All entries are calculated values: the mean nearest-neighbour distance, effective electron mass, minimum direct gap and density of 11 crystals that contain sulfur, computed with r2SCAN using VASP 6.6.1.

| crystal | mean nearest-neighbour distance (Å) | electron mass (mₑ) | minimum direct gap (eV) | density (g/cm³) |
|---|---|---|---|---|
| Li2SO4 (P2_1/c) | 1.600 | 0.6 | 7.0 | 2.3 |
| Ca3SiS (P3m1) | 2.892 | 0.5 | 1.1 | 2.1 |
| Sr2SO5 (C2/m) | 1.784 | 0.5 | 3.5 | 3.9 |
| TiSn3Se4S4 (Cm) | 2.552 | 0.5 | 0.5 | 4.7 |
| ScInS2 (R3m) | 2.718 | 0.4 | 1.8 | 4.1 |
| K3SF (Pm-3m) | 2.717 | 0.4 | 3.1 | 2.2 |
| ZrSnS4 (Imma) | 2.563 | 0.3 | 0.7 | 3.9 |
| CdSnPbS3 (P3m1) | 2.842 | 0.3 | 0.7 | 6.2 |
| MgCuAgSiS4 (I-4) | 2.251 | 0.3 | 1.9 | 3.7 |
| Mg3Cd2Se2S3 (R3m) | 2.485 | 0.2 | 2.4 | 3.7 |
| CaCdHg6S8 (P-42m) | 2.574 | 0.1 | 0.5 | 6.3 |

A higher density is, for most entries, accompanied by a smaller minimum direct gap. This does not apply to every pair. Sr2SO5 has a higher density than Ca3SiS (3.9 g/cm³ and 2.1 g/cm³) and nevertheless a larger minimum direct gap (3.5 eV and 1.1 eV).

With 6.3 g/cm³, CaCdHg6S8 has the highest density of all entries, whereas the density of Ca3SiS, 2.1 g/cm³, is the lowest. The mean density is 5.4 g/cm³ for the 3 crystals that contain cadmium and 3.4 g/cm³ for all other crystals in the table.